For each of 7 crystals of four elements, we calculated the Drude plasma energy, elastic constant C12, basal-plane phonon-limited resistivity at 300 K and transverse speed of sound with PBEsol, using the unnamed plane-wave code.

```
crystal           Drude plasma energy (eV)  C12 (GPa)  basal-plane phonon-limited resistivity at 300 K (μΩ cm)  transverse speed of sound (km/s)
Hf2TiC2N (P3m1)                        5.0        130                                                       13                               4.2
Zr2TaC2N (P-3m1)                       5.9        139                                                       16                               4.5
TiW2CN2 (P-6m2)                        2.6        204                                                       17                               4.6
TaNb2MoC2 (P3m1)                       4.0        152                                                       23                               3.5
NbW2CN2 (P3m1)                         4.3        195                                                       24                               4.1
TaNbMoC2 (R3m)                         5.6        146                                                       27                               3.7
TiTaAlW (P4mm)                         3.0        148                                                       42                               2.7
```

Where the basal-plane phonon-limited resistivity at 300 K is higher, the transverse speed of sound is usually lower. TiW2CN2 goes against the trend when set beside Hf2TiC2N. Its basal-plane phonon-limited resistivity at 300 K is higher, 17 μΩ cm against 13 μΩ cm, while its transverse speed of sound is higher, 4.6 km/s against 4.2 km/s.

Calculations of this kind do not show whether all of these crystals can be made, and some of them exist only on paper.